The table below holds transverse speed of sound and mean nearest-neighbour distance for 14 crystals of two elements. All values were calculated with LDA using SIESTA.

| crystal | structure | transverse speed of sound (km/s) | mean nearest-neighbour distance (Å) |
|---|---|---|---|
| TaC | rock salt | 4.06 | 2.206 |
| SiGe | Pmma | 3.77 | 2.379 |
| ZnO | rock salt | 3.62 | 2.109 |
| FeNi | P4/mmm | 3.58 | 2.425 |
| TaZn3 | Cu3Au type | 2.99 | 2.689 |
| MgS | wurtzite | 2.84 | 2.439 |
| ZrGe | rock salt | 2.82 | 2.690 |
| ZnS | wurtzite | 2.73 | 2.312 |
| ZnIr | CsCl type | 2.54 | 2.572 |
| TiSe2 | Pa-3 | 2.46 | 2.561 |
| GeSn | Pmma | 2.30 | 2.587 |
| CaPd | CsCl type | 1.96 | 2.949 |
| SnSe | NiAs type | 1.87 | 2.996 |
| AgAu3 | Cu3Au type | 1.38 | 2.864 |

The largest mean nearest-neighbour distance belongs to SnSe (2.996 Å) and the smallest to ZnO (2.109 Å). Where the mean nearest-neighbour distance is larger, the transverse speed of sound is mostly lower. TaZn3 vs ZnS: the mean nearest-neighbour distance of TaZn3 is larger (2.689 Å vs 2.312 Å), its transverse speed of sound higher (2.99 km/s vs 2.73 km/s). Contrary to the trend.